**Crystals that contain selenium: formation energy, density and mean nearest-neighbour distance**

Here we compare 14 crystals that contain selenium. For each one the table gives the formation energy, density and mean nearest-neighbour distance. The values come from PBE calculations in GPAW 26.7.0.

| crystal | formation energy (eV/atom) | density (g/cm³) | mean nearest-neighbour distance (Å) |
|---|---|---|---|
| Ca3Se2S (P3m1) | -1.9918 | 3.3 | 2.93 |
| InAuSe (Cmme) | -0.0479 | 6.2 | 2.63 |
| Sn6SeS5 (P-3m1) | -0.4149 | 5.2 | 2.93 |
| Li4GaTl3Se8 (R3m) | -0.6459 | 5.1 | 2.51 |
| MgCdSe2 (R3m) | -0.9400 | 4.3 | 2.62 |
| Ge2SnSe3 (Cm) | -0.2881 | 5.4 | 2.69 |
| MgCd2Se3 (I-4m2) | -0.8367 | 4.7 | 2.64 |
| NaBiSeS (I4_1md) | -0.7086 | 5.6 | 2.86 |
| AlGaSe3 (R32) | -0.5929 | 5.1 | 2.56 |
| Zn3TeSe2 (P-3m1) | -0.3207 | 6.4 | 2.71 |
| BeCdSeS (P3m1) | -0.5917 | 4.5 | 2.31 |
| W4BSe (I-4m2) | 0.8074 | 14.9 | 2.31 |
| RbK3Te4Se (R3m) | -0.6024 | 3.3 | 3.09 |
| GeSe (rock salt) | -0.2216 | 5.6 | 2.83 |

The formation energy of W4BSe is 0.8074 eV/atom. This is the highest value here. The lowest value belongs to Ca3Se2S, at -1.9918 eV/atom. The density and the formation energy tend to rise together. A higher density usually goes with a higher formation energy.

An exception is NaBiSeS against BeCdSeS. Its density is higher (5.6 g/cm³ against 4.5 g/cm³), yet its formation energy is lower (-0.7086 eV/atom against -0.5917 eV/atom). The mean formation energy is -0.9267 eV/atom for the 4 crystals that contain sulfur and -0.3689 eV/atom for all others.